The table below lists the surface energy and work function of 10 films with (110) faces, all calculated with PBE in VASP 6.6.1.

```
crystal        crystal structure    film  surface energy (J/m²)  work function (eV)
Na2CdSi(110)               F-43m  12.3 Å                    0.3               2.215
Hf2Ta3C5(110)             I4/mmm   6.8 Å                    1.5               3.426
Au(110)                      bcc   9.3 Å                    0.8               5.214
FeRu(110)              CsCl type   6.3 Å                    2.4               4.851
MgPtSb(110)         half-Heusler   6.7 Å                    0.9               4.311
ScCoTe(110)         half-Heusler   6.4 Å                    1.1               3.517
WMo6(110)                   C2/m   4.3 Å                    2.9               4.258
Pt(110)                      fcc  12.6 Å                    1.9               5.342
RuSi(110)              CsCl type  12.5 Å                    1.6               4.906
NiAu(110)                 P4/mmm   8.3 Å                    1.3               5.100
```

Next, look at surface energy against work function. Here the values do not follow any clear pattern. The highest surface energy belongs to WMo6(110), at 2.9 J/m². At the other end sits Na2CdSi(110), whose surface energy of 0.3 J/m² is the lowest in the table.